Using the unnamed code with r2SCAN+SOC, we obtained the density and lattice parameter a of 8 crystals of the WC type, listed in the table below.

```
crystal  density (g/cm³)  a (Å)
ZrTe               7.488   3.81
NbP                6.421   3.33
TaP               11.161   3.31
MoP                7.309   3.24
WP                12.345   3.23
TaN               15.049   2.94
WN                16.133   2.85
RuMo              11.260   2.75
```

In most pairs of crystals, the one with the higher density has the smaller lattice parameter a. TaN and RuMo go against this tendency. TaN has the higher density (15.049 g/cm³ against 11.260 g/cm³), yet its lattice parameter a, 2.94 Å, is larger than that of RuMo, 2.75 Å.